# Comparing elastic constant C44, elastic constant C33 and Young's modulus across crystals of space group P-6m2

We used SevenNet with SevenNet-0+D3(BJ) to calculate the elastic constant C44, elastic constant C33 and Young's modulus of 15 crystals of space group P-6m2. The table shows what came out.

```
crystal     C44 (GPa)  C33 (GPa)  Young's modulus (GPa)
AlGaIn2O6       87.93        277                 188.34
AlGaBi2O6       91.73        247                 117.46
Sc2GaInO6       71.91        221                 163.45
Lu4P2O3         11.57        219                  76.31
GaInBi2O6       60.79        197                 102.53
ScNbAs2         65.39        157                  87.07
AlGaIn2S6       31.98        127                  50.92
AlGaIn2Se6      19.22         95                  20.45
CsCdCO3F        13.50         80                  44.86
WMoTe2Se2        9.47         79                  50.67
MoTeSe           8.13         76                  49.21
WMoSe2S2         9.63         54                  59.53
GaInSe2          8.10         43                  37.09
Ga2SeS           5.75         38                  34.51
Ga2TeSe          7.00         34                  31.12
```

When we compare the elastic constant C33 with the Young's modulus, we see that a higher elastic constant C33 usually comes with a higher Young's modulus. This does not hold for AlGaIn2Se6 and WMoSe2S2, though: the elastic constant C33 of AlGaIn2Se6 is higher (95 GPa compared with 54 GPa), yet its Young's modulus is lower than that of WMoSe2S2 (20.45 GPa compared with 59.53 GPa). We can follow a single element down its group in AlGaIn2O6 188.34 GPa, AlGaIn2S6 50.92 GPa, AlGaIn2Se6 20.45 GPa. The Young's modulus decreases at each step. The elastic constant C33 is almost the same for Sc2GaInO6 (221 GPa) and Lu4P2O3 (219 GPa), while the Young's modulus differs clearly: 163.45 GPa against 76.31 GPa.